Densities of states near the Fermi level, computed for crystals that contain sulfur

For 13 crystals that contain sulfur, this entry gives densities of states near the Fermi level as obtained from PBEsol calculations in FLEUR MaX-R8.1. Relaxed structures served as input, obtained beforehand with r2SCAN. Being fixed by the formula, the mean atomic mass is listed for reference and was not calculated.

```
crystal      structure  mean atomic mass (u)  DOS within 0.2 eV of the Fermi level (states/eV per atom)
CdSnTeS            R3m                    98                                                       0.09
Zn3SeS2          P-3m1                    57                                                       0.22
Lu3Sb2S          P-3m1                   133                                                       0.27
PbSbS2        P6_3/mmc                    98                                                       0.34
Al2TeS          P4/mmm                    53                                                       0.35
Mg3Ag2P2S       P4/mmm                    48                                                       0.37
VPbS2         P6_3/mmc                    81                                                       0.37
SrBi2S6          P-31m                    78                                                       0.39
SrPdS2O           Cmcm                    55                                                       0.47
BaPdS2O           Cmcm                    65                                                       0.49
Hg2TeS          P4/mmm                   140                                                       0.49
TiS          NiAs type                    40                                                       0.64
PtS        zinc blende                   114                                                       0.90
```

The density of states near the Fermi level gives little guide to the mean atomic mass here. In this set the density of states near the Fermi level is highest for PtS (0.90 states/eV per atom) and lowest for CdSnTeS (0.09 states/eV per atom).